## Lattice parameter c and density of crystals of space group P3m1 that contain nitrogen

In this example, 9 crystals of space group P3m1 that contain nitrogen are compared. Their lattice parameter c and density were calculated with BLYP, using VASP.

```
crystal,c (Å),density (g/cm³)
B2PN,4.895,3.035
ZrCuN2,5.280,5.991
ZnSnN2,5.635,5.971
NiSnN2,5.804,6.151
GaAlN2,5.200,4.492
MgSnN2,5.658,4.746
MgZrN2,5.508,4.520
ZrCdN2,5.862,6.529
ZrZnN2,5.391,5.903
```

A larger lattice parameter c mostly goes with a higher density in this table, but not in every case. The trend does not hold everywhere. Compared with ZrCuN2, MgSnN2 has a larger lattice parameter c (5.658 Å against 5.280 Å), but its density is lower (4.746 g/cm³ against 5.991 g/cm³). Of all crystals in the table, ZrCdN2 has the highest density, 6.529 g/cm³, while B2PN has the lowest density, 3.035 g/cm³.